**Calculated density and maximum zone-centre phonon frequency without LO shift of crystals that contain oxygen**

The density and maximum zone-centre phonon frequency without LO shift of 13 crystals that contain oxygen in this table come from PET-OMAD-S+D3(BJ) calculations in UPET. The mean atomic mass is not a calculated result. It follows from the formula.

| crystal | density (g/cm³) | max. phonon at Γ, no LO shift (cm⁻¹) | mean atomic mass (u) |
|---|---|---|---|
| PbTiO3 (cubic perovskite) | 8.5 | 488 | 60.61 |
| Li2BiAsO6 (R3) | 6.1 | 640 | 39.38 |
| SnO2 (rutile) | 6.9 | 740 | 50.24 |
| BaTi2PbO6 (Fm-3m) | 7.4 | 781 | 53.63 |
| InCuW2O8 (P2) | 8.2 | 851 | 56.17 |
| Si2GePbO8 (Pm) | 6.7 | 880 | 38.67 |
| Ta3VO10 (Pm) | 6.9 | 947 | 53.84 |
| TiWO5 (Pmm2) | 6.3 | 951 | 44.53 |
| TaNb2VO10 (Cm) | 5.3 | 956 | 41.26 |
| HfWO5 (I4mm) | 5.5 | 1031 | 63.19 |
| CrWO6 (Pm) | 4.8 | 1050 | 41.48 |
| SiO2 (P6_222) | 2.4 | 1176 | 20.03 |
| SiO2 (Fd-3m) | 2.0 | 1187 | 20.03 |

Crystals with a higher maximum zone-centre phonon frequency without LO shift mostly have a lower density. Compare Ta3VO10 and Li2BiAsO6: the maximum zone-centre phonon frequency without LO shift is higher for Ta3VO10 (947 cm⁻¹, against 640 cm⁻¹), but the density is higher (6.9 g/cm³, against 6.1 g/cm³). A further exception: InCuW2O8 has a higher maximum zone-centre phonon frequency without LO shift than SnO2, 851 cm⁻¹ against 740 cm⁻¹, but its density is higher, 8.2 g/cm³ against 6.9 g/cm³. Maximum zone-centre phonon frequency without LO shift ranges from 488 cm⁻¹ for PbTiO3 to 1187 cm⁻¹ for SiO2 (Fd-3m).